Calculated ionisation energy, band gap and electron affinity of films with (10-10) faces

This table holds 9 films with (10-10) faces. Each row gives the ionisation energy, band gap and electron affinity, calculated with LAK in VASP 6.6.1. Before these calculations we relax all structures with PBE.

```
crystal,crystal structure,film,ionisation energy (eV),band gap (eV),electron affinity (eV)
LuF3(10-10),P-3m1,13.4 Å,9.5,7.44,2.1
ZnS(10-10),wurtzite,10.0 Å,6.4,3.02,3.4
AlP(10-10),wurtzite,10.1 Å,6.1,2.46,3.6
MgTe(10-10),–,"12 Å, Te at the surface",6.1,3.12,3.0
AlN(10-10),wurtzite,8.1 Å,5.9,3.01,2.9
SiC(10-10),P6_3mc,"10.7 Å, H-capped",5.3,3.39,1.9
InSb(10-10),wurtzite,12.1 Å,4.7,0.82,3.9
Pb6SeS5(10-10),P-3m1,3.7 Å,4.7,1.22,3.4
LiMgP(10-10),P-62m,5.7 Å,4.1,0.74,3.4
```

The band gap of LuF3(10-10) is 7.44 eV. This is the largest value here. The smallest value belongs to LiMgP(10-10), at 0.74 eV. Crystals with a larger electron affinity mostly have a smaller band gap. An exception is AlP(10-10) against LiMgP(10-10): AlP(10-10) has the larger electron affinity of the two (3.6 eV against 3.4 eV), yet its band gap of 2.46 eV is larger than that of LiMgP(10-10) (0.74 eV).